### Crystals that contain tin: band gaps

Listed below are 9 crystals that contain tin with their band gaps, as calculated with LDA in PySCF 2.15.1. Structural relaxation had been carried out earlier with a different method, r2SCAN. The mean atomic mass came from the formula alone and needed no calculation.

| crystal | structure | mean atomic mass (u) | band gap (eV) |
|---|---|---|---|
| Ge2Sn2Te3Se | Cm | 105.56 | 0.37 |
| SiSn | Pnnm | 73.40 | 0.20 |
| K2SnI6 | Fm-3m | 106.48 | 0.00 |
| KYSn2O6 | Fm-3m | 46.14 | 1.21 |
| Ge3Sn | P-4m2 | 84.15 | 0.00 |
| AuSn4 | Ccce | 134.36 | 0.00 |
| CsSnBr3 | cubic perovskite | 98.27 | 0.40 |
| ZnSnP2 | P-4m2 | 61.51 | 0.46 |
| SnTe2 | Pa-3 | 124.64 | 0.00 |

Crystals with a higher mean atomic mass tended to have a smaller band gap. The tendency did not hold for Ge2Sn2Te3Se and Ge3Sn. With a higher mean atomic mass (105.56 u against 84.15 u), Ge2Sn2Te3Se nevertheless had the larger band gap of the two (0.37 eV against 0.00 eV).